## Films that contain oxygen and their calculated ionisation energy and minimum direct gap

All ionisation energy and minimum direct gap values for the 8 films that contain oxygen below were calculated in CP2K at the PBE+D4 level. Before these calculations, all structures were relaxed with PBE.

<table>
<tr><th>crystal</th><th>crystal structure</th><th>film</th><th>ionisation energy (eV)</th><th>minimum direct gap (eV)</th></tr>
<tr><td>Al2O3(10-11)</td><td>R-3c</td><td>6.0 Å</td><td>8.11</td><td>4.79</td></tr>
<tr><td>AlHO2(110)</td><td>Pnma</td><td>4.1 Å</td><td>6.56</td><td>3.98</td></tr>
<tr><td>AlGaO3(0001)</td><td>R-3</td><td>8.9 Å</td><td>6.73</td><td>3.48</td></tr>
<tr><td>MgO(001)</td><td>rock salt</td><td>4.3 Å</td><td>5.23</td><td>3.40</td></tr>
<tr><td>LuInO3(100)</td><td>C2/m</td><td>5.8 Å</td><td>5.97</td><td>2.23</td></tr>
<tr><td>Ga2O3(100)</td><td>C2/m</td><td>6.1 Å</td><td>7.15</td><td>2.04</td></tr>
<tr><td>ZnO(10-10)</td><td>wurtzite</td><td>5.7 Å</td><td>5.94</td><td>1.36</td></tr>
<tr><td>TeO3(11-20)</td><td>R-3c</td><td>5.1 Å</td><td>8.73</td><td>0.78</td></tr>
</table>

No consistent pattern links the ionisation energy to the minimum direct gap among the crystals listed. Among the entries, Al2O3(10-11) has the largest minimum direct gap at 4.79 eV, while TeO3(11-20) has the smallest, at 0.78 eV. The 3 crystals that contain aluminium have a mean minimum direct gap of 4.08 eV, while the remaining ones average 1.96 eV.